## Values of volume per atom, minimum direct gap and formation energy in crystals that contain beryllium

Here are 6 crystals that contain beryllium with their volume per atom, minimum direct gap and formation energy. The values were calculated with PBEsol+D3(BJ), using GPAW.

\begin{tabular}{lrrrr}
\hline
crystal & structure & volume per atom (Å³) & minimum direct gap (eV) & formation energy (eV/atom) \\
\hline
Zn3BeS4 & P3m1 & 17.515 & 2.7 & -0.9166 \\
Zn3BeSe4 & P3m1 & 20.385 & 1.8 & -0.6120 \\
BeCdSeS & P3m1 & 19.813 & 1.0 & -0.6000 \\
BeHgS2 & R3m & 18.751 & 0.8 & -0.5881 \\
BeCd3TeSe3 & P3m1 & 25.646 & 0.9 & -0.4273 \\
Zn3BeTe4 & P3m1 & 25.399 & 1.7 & -0.2921 \\
\hline
\end{tabular}

- The volume per atom is largest for BeCd3TeSe3 (25.646 Å³) and smallest for Zn3BeS4 (17.515 Å³).
- The formation energy and the volume per atom mostly move together in this table, with a higher formation energy usually meaning a larger volume per atom.
- The tendency does not hold for BeHgS2 and Zn3BeSe4. Although BeHgS2 has a higher formation energy (-0.5881 eV/atom against -0.6120 eV/atom), its volume per atom (18.751 Å³) is smaller than that of Zn3BeSe4 (20.385 Å³).
- Look at Zn3BeS4 17.515 Å³, Zn3BeSe4 20.385 Å³, Zn3BeTe4 25.399 Å³, where just one element goes down the periodic table within its group. The volume per atom increases throughout.
- If you separate out the 3 crystals that contain sulfur, their mean volume per atom is 18.693 Å³, compared with 23.810 Å³ for the rest.